For 16 point defects in crystals that contain silicon, the table gives the distance to the site's neighbours, change in volume per atom and maximum gap near the Fermi level as calculated with PBEsol in VASP 6.6.1.

| crystal | crystal structure | defect | mean distance to neighbours (Å) | change in volume (%) | max. gap near the Fermi level (eV) |
|---|---|---|---|---|---|
| Si14GeSn | P-42m | Sb-doped, cell of 32 atoms | 2.593 | 1.43 | 0.2 |
| Si | diamond | Sn-doped, cell of 54 atoms | 2.518 | 1.09 | 0.4 |
| Si5Ge | Imm2 | 4% As | 2.427 | 0.01 | 0.5 |
| NiSi3P4 | I-42m | Au-doped, cell of 32 atoms | 2.355 | 1.89 | 0.3 |
| Si5GeN8 | Pm | Se-doped, cell of 28 atoms | 2.295 | 5.06 | 3.0 |
| Si3SnO8 | Cmmm | As-doped, cell of 48 atoms | 2.216 | 5.22 | 1.5 |
| HfSiGeSnO8 | Imm2 | Bi-doped, cell of 48 atoms | 2.189 | 1.68 | 1.1 |
| SiGeSnN4 | Cm | Sb-doped, cell of 28 atoms | 2.102 | 0.83 | 1.0 |
| Ca3SiO5 | R3m | S-doped, cell of 27 atoms | 2.100 | 5.08 | 3.6 |
| Mg2SiO4 | spinel | In-doped, cell of 28 atoms | 2.022 | 6.35 | 3.7 |
| Si3SnC4 | P-43m | Al-doped, cell of 32 atoms | 1.987 | -1.74 | 1.6 |
| SiC | P6_3mc | 6.25% N | 1.915 | -0.57 | 1.7 |
| Li2TiSiO5 | P4/nmm | Zr-doped, cell of 36 atoms | 1.903 | 1.92 | 3.3 |
| SiGeO4 | P-42_1m | Al-doped, cell of 24 atoms | 1.883 | -0.51 | 3.4 |
| Si2GeN4 | Cc | O-doped, cell of 28 atoms | 1.861 | 1.21 | 2.9 |
| HfSiO4 | I4_1/amd | 16.7% Al | 1.730 | 1.16 | 5.2 |

In-doped Mg2SiO4 has the largest change in volume per atom in the table, 6.35 %, and Al-doped Si3SnC4 the smallest change in volume per atom, -1.74 %. There is no clear link between maximum gap near the Fermi level and change in volume per atom here.